Here 13 crystals with the fcc structure are listed with elastic constant C12, Poisson's ratio, elastic constant C44 and Young's modulus. These values were calculated in UPET with PET-OMat-S.

```
crystal  C12 (GPa)  Poisson's ratio  C44 (GPa)  Young's modulus (GPa)
Mn              65           0.1836     134.43                  142.9
Ir             222           0.2360     252.34                  529.8
Rh             171           0.2563     168.75                  356.1
Co             133           0.2581     144.28                  244.9
Tc             196           0.2847     168.16                  323.8
Y               29           0.2978      25.46                   42.7
Ni             168           0.3042     128.35                  242.9
Al              62           0.3420      31.21                   72.2
Cu             129           0.3486      77.52                  131.9
Zr              72           0.3528      37.25                   73.5
Ac              20           0.3688      15.87                   16.6
Ag              80           0.3846      33.95                   60.5
Pt             237           0.4133      79.71                  130.2
```

The Poisson's ratio is highest for Pt (0.4133). It is lowest for Mn (0.1836). Crystals with a higher Poisson's ratio mostly have a lower Young's modulus. The rule has exceptions. One exception is Pt. Its Poisson's ratio of 0.4133 exceeds the 0.2978 of Y. Its Young's modulus, 130.2 GPa, is nevertheless higher than the 42.7 GPa of Y. The comparison of Tc with Mn gives one more exception. The Poisson's ratio is 0.2847 for Tc and 0.1836 for Mn, so Tc has the higher value. The Young's modulus is 323.8 GPa for Tc and 142.9 GPa for Mn, which makes it higher for Tc.